Results for aluminium vacancies: maximum shift of a host atom, outward shift of the neighbours and defect formation energy

Below are maximum shift of a host atom, outward shift of the neighbours and defect formation energy of 15 aluminium vacancies, all computed with SevenNet-0 using SevenNet.

| crystal | crystal structure | defect | max. shift of a host atom (Å) | mean outward shift of neighbours (Å) | defect formation energy (eV) |
|---|---|---|---|---|---|
| Al5GaP6 | Cm | Al vacancy (site 3 of 5), cell of 35 atoms | 0.300 | -0.3 | 3.26 |
| Al3Ga4InSb6As2 | Pm | Al vacancy (next to 2 As and 2 Sb), cell of 31 atoms | 0.331 | -0.2 | 1.60 |
| Al3In | I4/mmm | Al vacancy (site 1 of 2), cell of 35 atoms | 0.623 | 0.0 | -0.06 |
| TaNb2Al9 | Immm | Al vacancy (site 4 of 4), cell of 35 atoms | 0.077 | 0.0 | 1.66 |
| Al4CuPt | I422 | Al vacancy, cell of 23 atoms | 0.202 | 0.0 | 0.73 |
| TiAl2 | I4_1/amd | Al vacancy (next to 8 Al and 4 Ti), cell of 23 atoms | 0.043 | 0.0 | 0.93 |
| Zr2Al3In3 | P-4m2 | Al vacancy (next to 4 Al, 4 In and 4 Zr), cell of 31 atoms | 0.197 | 0.0 | 0.92 |
| Ti4Nb3Al9 | P4/mmm | Al vacancy (next to 8 Al and 4 Ti), cell of 31 atoms | 0.112 | 0.0 | 1.57 |
| AlGaCu2S4 | P-3m1 | Al vacancy, cell of 31 atoms | 0.525 | 0.1 | 3.87 |
| ScAl3C3 | P6_3/mmc | Al vacancy (3-fold site), cell of 41 atoms | 0.112 | 0.1 | 4.97 |
| AlBN2 | P-4m2 | Al vacancy, cell of 63 atoms | 0.152 | 0.1 | 6.59 |
| TaNbAl2O8 | Cm | Al vacancy (site 1 of 2), cell of 35 atoms | 0.235 | 0.1 | 12.05 |
| YSc2Al2N5 | R3m | Al vacancy (site 1 of 2), cell of 39 atoms | 0.171 | 0.1 | 6.50 |
| Al3InO6 | R3 | Al vacancy (site 2 of 3), cell of 39 atoms | 0.269 | 0.2 | 11.31 |
| ScAlN2 | Pna2_1 | Al vacancy, cell of 31 atoms | 0.336 | 0.3 | 8.47 |

The defect formation energy spans from -0.06 eV for the Al vacancy in Al3In to 12.05 eV for the Al vacancy in TaNbAl2O8. Broadly, a crystal with a higher defect formation energy also has a larger outward shift of the neighbours.

This does not hold for the Al vacancy in Al5GaP6 and the Al vacancy in Al3In. Although the Al vacancy in Al5GaP6 has the higher defect formation energy (3.26 eV against -0.06 eV), its outward shift of the neighbours of -0.3 Å is smaller than the 0.0 Å of the Al vacancy in Al3In. Compared with the Al vacancy in Al4CuPt, the Al vacancy in Al3Ga4InSb6As2 too has a higher defect formation energy (1.60 eV to 0.73 eV) and yet a smaller outward shift of the neighbours (-0.2 Å to 0.0 Å). These defects carry no charge, and their energies assume atoms exchanged with the pure elements.